# Computed values of minimum direct gaps for crystals that contain zinc

In the following table I have gathered the minimum direct gaps of 13 crystals that contain zinc, which were obtained from AM05 calculations carried out in Quantum ESPRESSO. For the structures, I used geometries that had been relaxed earlier with PBEsol. It should be said that the mean atomic mass does not come from the calculations but simply from the formula of each crystal.

| crystal | minimum direct gap (eV) | mean atomic mass (u) |
|---|---|---|
| ZnCd4Te5 (R3m) | 0.704 | 115.30 |
| Zn2CdTe3 (I-4m2) | 1.026 | 104.33 |
| Zn2TeS (P6_3mc) | 0.319 | 72.60 |
| ZnBeCdSe3 (P3m1) | 1.111 | 70.62 |
| Mg2Zn3CdSe6 (P3m1) | 1.105 | 69.25 |
| Zn5Se2S3 (R3m) | 1.439 | 58.10 |
| Mg3ZnSe4 (R-3m) | 1.233 | 56.77 |
| MgZnSeS (P3m1) | 1.852 | 50.18 |
| MgZn2S3 (I-4m2) | 2.457 | 41.87 |
| ZnGa2O4 (spinel) | 2.689 | 38.40 |
| Mg3ZnS4 (R-3m) | 2.064 | 33.32 |
| Zn2SiO4 (Pbam) | 2.307 | 31.83 |
| MgZnO2 (P3m1) | 1.759 | 30.42 |

- There is a tendency in the table for a larger minimum direct gap to go together with a lower mean atomic mass, even if not every crystal fits it.
- When MgZn2S3 and MgZnO2 are compared, the tendency is reversed: MgZn2S3 has the larger minimum direct gap, 2.457 eV against 1.759 eV, yet its mean atomic mass is higher, 41.87 u against 30.42 u.
- Taking only the 3 crystals that contain tellurium, the mean minimum direct gap is 0.683 eV, while for the remaining crystals it is 1.802 eV.